Crystals of space group R-3m that contain sulfur: density and formation energy

The following 11 crystals of space group R-3m that contain sulfur were calculated with PET-OMAD-S in UPET 0.3.1, and the table gives their density and formation energy.

| crystal | density (g/cm³) | formation energy (eV/atom) |
|---|---|---|
| Bi2S3 | 7.264 | 0.15 |
| Pb5Se2S3 | 7.999 | -0.54 |
| Pb4SeS3 | 7.898 | -0.54 |
| NaPt2S3 | 6.979 | -0.64 |
| SrZn4S5 | 4.792 | -0.81 |
| SrCd4S5 | 5.530 | -0.85 |
| Mg2Al3InS8 | 3.041 | -1.13 |
| YTaS2 | 7.932 | -1.25 |
| CaPbS2 | 5.335 | -1.36 |
| RbYS2 | 3.752 | -1.92 |
| SrCa4S5 | 2.928 | -2.21 |

The highest formation energy in the table belongs to Bi2S3 (0.15 eV/atom), the lowest to SrCa4S5 (-2.21 eV/atom). Crystals with a higher formation energy tend to have a higher density as well, though not in every case. NaPt2S3 and YTaS2 do not follow this tendency. NaPt2S3 has the higher formation energy (-0.64 eV/atom against -1.25 eV/atom), but its density (6.979 g/cm³) is lower than that of YTaS2 (7.932 g/cm³).